The table collects the calculated volume per atom, band gap on the k-point mesh and formation energy of 10 crystals that contain vanadium, obtained with PBE+U as implemented in VASP. A gap below 0.1 eV counts as zero. Unlike the other quantities, the mean atomic mass was not calculated but derived from the formula.

| crystal | structure | volume per atom (Å³) | mean atomic mass (u) | gap on the k-point mesh (eV) | formation energy (eV/atom) |
|---|---|---|---|---|---|
| Ba3VRu2O9 | P6_3/mmc | 13.46 | 54 | 0.00 | -2.47 |
| Cs2VCuF6 | R-3m | 16.95 | 49 | 0.93 | -2.74 |
| LaVSO6 | C2/c | 12.20 | 35 | 1.90 | -2.44 |
| KSrVO4 | P2_12_12_1 | 16.20 | 35 | 3.86 | -2.79 |
| K2BaV4O12 | I-4 | 18.67 | 32 | 3.30 | -2.54 |
| VFe2O3F3 | Pmn2_1 | 11.83 | 30 | 1.72 | -2.36 |
| Li2VAgF6 | P2_1/c | 12.47 | 29 | 2.30 | -2.81 |
| V4Mn3Fe2O18 | P-1 | 11.43 | 28 | 0.63 | -2.03 |
| Na8V2Cu3O10 | Cm | 14.59 | 28 | 0.16 | -1.60 |
| LiScV2O7 | C2 | 13.49 | 24 | 3.02 | -2.78 |

An inverse relation between band gap on the k-point mesh and formation energy is seen: the crystals with a larger band gap on the k-point mesh mostly show a lower formation energy. One deviation is seen for LaVSO6 compared with Cs2VCuF6: the band gap on the k-point mesh is larger for LaVSO6 (1.90 eV) than for Cs2VCuF6 (0.93 eV), whereas the formation energy of LaVSO6 (-2.44 eV/atom) is higher than that of Cs2VCuF6 (-2.74 eV/atom). Likewise, the band gap on the k-point mesh of K2BaV4O12 is larger than that of Li2VAgF6 (3.30 eV compared with 2.30 eV), whereas its formation energy is higher (-2.54 eV/atom against -2.81 eV/atom). Values of the band gap on the k-point mesh range from 0.00 eV for Ba3VRu2O9 to 3.86 eV for KSrVO4.